Computed values of change in volume per atom and maximum atomic spin moment for point defects in crystals that contain sulfur

For 7 point defects in crystals that contain sulfur, the change in volume per atom and maximum atomic spin moment were calculated with r2SCAN, using the unnamed code, and the results are collected in the following table.

| crystal | crystal structure | defect | change in volume (%) | max. spin moment of an atom (μB) |
|---|---|---|---|---|
| CdS | wurtzite | 25% Ti | -2.1 | 1.6 |
| SnS2 | Fd-3m | Mo-doped, cell of 48 atoms | -0.3 | 1.5 |
| ZnS | P6_3mc | Ni-doped, cell of 36 atoms | -0.5 | 1.4 |
| Ga2S3 | Cc | Pb-doped, cell of 30 atoms | 3.8 | 0.2 |
| PtS | P4_2/mmc | Ge-doped, cell of 32 atoms | 0.7 | 0.2 |
| Na2SO4 | Fddd | F-doped, cell of 28 atoms | 3.0 | 0.1 |
| SiS2 | I-42d | Sb-doped, cell of 24 atoms | 5.1 | 0.1 |

The change in volume per atom and the maximum atomic spin moment are seen to move in opposite directions in most cases, so that crystals with a larger change in volume per atom tend to show a smaller maximum atomic spin moment. The trend does not hold for Mo-doped SnS2 and Ni-doped ZnS: although Mo-doped SnS2 has the larger change in volume per atom of the two (-0.3 % against -0.5 %), its maximum atomic spin moment of 1.5 μB is larger than the 1.4 μB of Ni-doped ZnS.